# Worked example: densities of crystals of space group P3_121

This table gives calculated values of densities for 17 crystals of space group P3_121. The calculations were done with r2SCAN in VASP. Unlike the other columns, the mean atomic mass is simply worked out from the formula of each crystal.

| crystal | mean atomic mass (u) | density (g/cm³) |
|---|---|---|
| Pd | 106.4 | 11.86 |
| In | 114.8 | 6.97 |
| Ti | 47.9 | 4.59 |
| B | 10.8 | 2.82 |
| Mg | 24.3 | 1.80 |
| Ag | 107.9 | 10.21 |
| Br | 79.9 | 3.69 |
| Bi | 209.0 | 10.09 |
| Y | 88.9 | 4.43 |
| HgTe | 164.1 | 8.35 |
| Be | 9.0 | 1.91 |
| Co | 58.9 | 8.59 |
| Ga | 69.7 | 6.21 |
| SiO2 | 20.0 | 2.64 |
| Ba | 137.3 | 3.75 |
| S | 32.1 | 1.96 |
| W | 183.8 | 19.09 |

Of the crystals in the table, W has the highest density, at 19.09 g/cm³, and Mg has the lowest, at 1.80 g/cm³. Broadly speaking, where the density is higher, the mean atomic mass is higher as well. Not every pair follows this. The mean atomic mass of Co (58.9 u) is lower than that of Ba (137.3 u), even though Co has a higher density, 8.59 g/cm³ against 3.75 g/cm³. Although the atoms in Ba are heavier than those in Co, Ba is less dense. This is because each atom has more room, 60.81 Å³ compared with 11.39 Å³, and density is mean atomic mass divided by volume per atom. Pd and HgTe form another exception: Pd has the higher density (11.86 g/cm³ against 8.35 g/cm³), yet its mean atomic mass of 106.4 u is lower than that of HgTe, which is 164.1 u. HgTe has heavier atoms than Pd, yet it is the less dense of the two. Its atoms take up more room, at 32.63 Å³ compared with 14.90 Å³, and since density is mean atomic mass over volume per atom, that is enough to account for it.